Each row is one of 13 crystals that contain sulfur. The columns hold the mean nearest-neighbour distance and shear modulus. We calculated them in the unnamed code with PBE.

```
crystal              mean nearest-neighbour distance (Å)  shear modulus (GPa)
LiTi4CuS8 (F-43m)                                   2.34                 29.0
Al2S3 (R-3c)                                        2.39                 53.6
Ge2Se3S (C2)                                        2.33                 11.0
MnS (rock salt)                                     2.54                 39.8
ZrPtS4 (Imma)                                       2.46                 21.2
Be3CdTe2S2 (R3m)                                    2.32                 31.9
Mg6TeSe4S (P3m1)                                    2.58                 15.3
ZnBe2Cd3Se5S (P3m1)                                 2.42                 20.8
Cu4SO (P-43m)                                       1.91                  4.3
Ba2MnHgS4 (P4/mmm)                                  2.58                 10.9
Zr2AsP3S12 (Pm)                                     2.12                 10.6
ZnBe3Te2S2 (R3m)                                    2.29                 41.0
AlCuSeS (R3m)                                       2.29                 22.1
```

There is no clear link between the mean nearest-neighbour distance and the shear modulus here. Al2S3 has the highest shear modulus in the table, at 53.6 GPa. Cu4SO has the lowest shear modulus, at 4.3 GPa.

These results say nothing about whether each crystal can be made. Some of them exist only on paper.